The table below lists the outward shift of the neighbours, defect formation energy and maximum shift of a host atom of 10 point defects in crystals that contain scandium, all calculated with PET-OMat-S in UPET 0.3.1.

| crystal | crystal structure | defect | mean outward shift of neighbours (Å) | defect formation energy (eV) | max. shift of a host atom (Å) |
|---|---|---|---|---|---|
| ScV4N5 | P4/mmm | N vacancy (3-fold site), cell of 29 atoms | 0.0 | 3.431 | 0.23 |
| Sc2InN3 | P-3m1 | N vacancy (site 4 of 4), cell of 35 atoms | 0.0 | 1.187 | 0.03 |
| Sc2InNi2 | P4/mbm | Ni vacancy, cell of 29 atoms | 0.0 | 0.867 | 0.05 |
| Sc3InN4 | Fmmm | N vacancy (site 1 of 3), cell of 31 atoms | 0.0 | 2.156 | 0.18 |
| LaScH4 | R-3m | H vacancy (4-fold site), cell of 23 atoms | 0.0 | 1.216 | 0.04 |
| ScGa3O6 | R3 | Sc-on-Ga antisite (site 3 of 3), cell of 40 atoms | 0.1 | -4.091 | 0.09 |
| ScGaN2 | R-3m | N-on-Ga antisite, cell of 28 atoms | 0.1 | 4.681 | 0.33 |
| Sc2AlN3 | Immm | Sc vacancy, cell of 29 atoms | 0.1 | 8.792 | 0.17 |
| Sc4In3N7 | R-3m | In vacancy (site 2 of 2), cell of 41 atoms | 0.2 | 3.460 | 0.16 |
| Sc2AlInN4 | P3m1 | Al vacancy, cell of 31 atoms | 0.3 | 7.694 | 0.33 |

On average, the maximum shift of a host atom is 0.20 Å for the 7 crystals that contain nitrogen and 0.06 Å for the remaining ones. There is a general tendency in the table for a higher defect formation energy to go along with a larger maximum shift of a host atom. Compare the N vacancy in Sc2InN3 and the Sc-on-Ga antisite in ScGa3O6: the defect formation energy is higher for the N vacancy in Sc2InN3 (1.187 eV, against -4.091 eV), while the maximum shift of a host atom is smaller (0.03 Å, against 0.09 Å).

All defects are treated as neutral, with energies given for atoms exchanged with the pure elements.